## Volume per atom, minimum direct gap and density across crystals of three elements

Here you will find 9 crystals of three elements, each with its volume per atom, minimum direct gap and density as calculated in SIESTA at the AM05 level.

| crystal | structure | volume per atom (Å³) | minimum direct gap (eV) | density (g/cm³) |
|---|---|---|---|---|
| TaBO4 | I4_1/amd | 8.8 | 3.52 | 8.0 |
| CdSnO3 | R-3 | 13.2 | 0.98 | 7.0 |
| BaSb2O6 | P-31m | 16.3 | 2.94 | 5.4 |
| SrTiO3 | R3m | 11.9 | 2.35 | 5.1 |
| CaCu2S2 | I4/mmm | 16.3 | 1.06 | 4.7 |
| Cs2SnBr6 | Fm-3m | 35.4 | 1.18 | 4.5 |
| Al3InP4 | Amm2 | 21.9 | 1.44 | 3.0 |
| CsK2P | Heusler | 33.6 | 1.18 | 3.0 |
| KNa2Cl3 | Immm | 26.2 | 5.00 | 2.0 |

TaBO4 has the highest density in the table, at 8.0 g/cm³, and KNa2Cl3 the lowest, at 2.0 g/cm³. Crystals with a larger volume per atom mostly have a lower density. Cs2SnBr6 does not fit this tendency. Its volume per atom is larger than that of KNa2Cl3 (35.4 Å³ against 26.2 Å³), yet its density is higher (4.5 g/cm³ against 2.0 g/cm³). Although each atom in Cs2SnBr6 takes up more room than in KNa2Cl3, Cs2SnBr6 still has the higher density. Its mean atomic mass is 96.0 u, compared with 31.9 u for KNa2Cl3, and because density is mass per atom divided by volume per atom, that difference in mass decides the matter. Splitting the table helps here: 4 crystals contain oxygen, with a mean density of 6.4 g/cm³, against 3.4 g/cm³ for the others.